Crystals of space group P3m1: maximum zone-centre phonon frequency without LO shift, minimum direct gap and minimum optical phonon frequency

Below are the maximum zone-centre phonon frequency without LO shift, minimum direct gap and minimum optical phonon frequency for 13 crystals of space group P3m1. All values were calculated with PBEsol using GPAW 26.7.0.

| crystal | max. phonon at Γ, no LO shift (cm⁻¹) | minimum direct gap (eV) | min. optical phonon at Γ (cm⁻¹) |
|---|---|---|---|
| CdPb2SeS2 | 234 | 0.479 | 49 |
| Al4SbAs3 | 374 | 0.593 | 44 |
| BeHgS2 | 583 | 0.785 | 60 |
| MgZn2HgS4 | 381 | 0.994 | 27 |
| LuCuIN | 575 | 1.262 | 50 |
| Ca2SbCl | 238 | 1.363 | 76 |
| Zn3BeTe4 | 464 | 1.585 | 35 |
| Al2InAsP2 | 435 | 1.606 | 58 |
| LuCuBrN | 608 | 1.865 | -40 |
| SiC2 | 1118 | 2.973 | 222 |
| GeC | 783 | 3.090 | 101 |
| CsTlSnF6 | 541 | 4.974 | 25 |
| CsRbTiF6 | 589 | 5.069 | 47 |

In most cases, a crystal with a larger minimum direct gap also has a higher maximum zone-centre phonon frequency without LO shift. Al2InAsP2 goes against this tendency. Its minimum direct gap is larger than that of BeHgS2 (1.606 eV against 0.785 eV), yet its maximum zone-centre phonon frequency without LO shift, 435 cm⁻¹, is lower than the 583 cm⁻¹ of BeHgS2.

Of all the crystals listed, CsRbTiF6 has the largest minimum direct gap (5.069 eV) and CdPb2SeS2 the smallest (0.479 eV). Averaged over the 3 crystals that contain sulfur, the minimum direct gap is 0.753 eV, compared with 2.438 eV for the rest.

Imaginary phonon frequencies appear in this table with a minus sign. Any such value indicates that the structure, as given, is not stable.